Volume per atom and density of crystals that contain tellurium

This table holds calculated values of volume per atom and density for 12 crystals that contain tellurium. The calculations used PBEsol and were run in VASP. Unlike the other columns, the mean atomic mass comes from the formula and not from the calculations.

| crystal | structure | volume per atom (Å³) | density (g/cm³) | mean atomic mass (u) |
|---|---|---|---|---|
| Ba2OsTeO6 | I4/m | 14.33 | 7.98 | 68.8 |
| CuTe | Pmmn | 22.17 | 7.16 | 95.6 |
| MoTe2 | R3m | 24.88 | 7.81 | 117.0 |
| TiTe2 | fluorite | 25.76 | 6.51 | 101.0 |
| VZn7Te8 | F-43m | 28.22 | 5.62 | 95.6 |
| BeTeSe3 | cubic perovskite | 29.20 | 4.25 | 74.7 |
| SnTe | rock salt | 31.10 | 6.58 | 123.2 |
| GeSb2Te4 | P1 | 31.16 | 6.29 | 118.1 |
| ZnCd2Te3 | P6/mmm | 31.24 | 5.96 | 112.2 |
| ZnCd2Te3 | P3m1 | 32.11 | 5.80 | 112.2 |
| BaTe | NiAs type | 42.89 | 5.13 | 132.5 |
| BaTe | P6_3/mmc | 52.15 | 4.22 | 132.5 |

At the top of the density range stands Ba2OsTeO6 with 7.98 g/cm³. At the bottom stands BaTe (P6_3/mmc) with 4.22 g/cm³. Crystals with a higher density mostly have a smaller volume per atom.

Compare GeSb2Te4 and VZn7Te8: the density is 6.29 g/cm³ for GeSb2Te4 and 5.62 g/cm³ for VZn7Te8, while the volume per atom is 31.16 Å³ and 28.22 Å³. Against the tendency, the volume per atom of GeSb2Te4 is larger. Despite the larger volume per atom, the density of GeSb2Te4 exceeds that of VZn7Te8, because the mean atomic mass of GeSb2Te4 is 118.1 u while that of VZn7Te8 is 95.6 u. BeTeSe3 and BaTe (P6_3/mmc) have nearly the same density, 4.25 g/cm³ and 4.22 g/cm³, but clearly different volumes per atom, 29.20 Å³ and 52.15 Å³.